### Distance to the site's neighbours, change in volume per atom, maximum gap near the Fermi level and substitution energy for gallium-doped crystals

I ran rev-vdW-DF2 calculations in VASP 6.6.1 for 8 gallium-doped crystals, and the table gives the resulting distance to the site's neighbours, change in volume per atom, maximum gap near the Fermi level and substitution energy.

| crystal | crystal structure | defect | mean distance to neighbours (Å) | change in volume (%) | max. gap near the Fermi level (eV) | substitution energy (eV) |
|---|---|---|---|---|---|---|
| PtSnS4 | P3m1 | Ga-doped, cell of 24 atoms | 2.49 | -1.901 | 0.46 | 0.155 |
| PbO | P4/nmm | Ga-doped, cell of 32 atoms | 2.02 | -1.831 | 1.08 | 0.246 |
| GeSiC2 | P-6m2 | Ga-doped, cell of 36 atoms | 1.86 | 0.381 | 1.29 | 1.025 |
| Ge2SeS | Pmn2_1 | Ga-doped, cell of 32 atoms | 2.48 | -0.620 | 0.74 | 0.180 |
| ZnCdHgS3 | C2 | Ga-doped, cell of 24 atoms | 2.34 | -0.372 | 0.49 | 0.696 |
| ZnPbS2 | P6_3mc | Ga-doped, cell of 32 atoms | 2.28 | -0.198 | 0.64 | 0.168 |
| ScGe2SbTe5 | P3m1 | Ga-doped, cell of 36 atoms | 3.02 | -0.283 | 0.29 | -0.080 |
| MgIn2Se4 | R-3m | Ga-doped, cell of 28 atoms | 2.71 | 0.488 | 0.26 | 2.152 |

Ga-doped MgIn2Se4 shows the smallest maximum gap near the Fermi level (0.26 eV), and Ga-doped GeSiC2 the largest (1.29 eV). As a rule, though not without exceptions, a larger distance to the site's neighbours goes together with a smaller maximum gap near the Fermi level in this table. This does not hold for Ga-doped Ge2SeS and Ga-doped ZnCdHgS3. Although the distance to the site's neighbours of Ga-doped Ge2SeS is larger (2.48 Å compared with 2.34 Å), its maximum gap near the Fermi level is larger (0.74 eV compared with 0.49 eV). These are neutral defects. Their energies correspond to atoms being exchanged with the pure elements.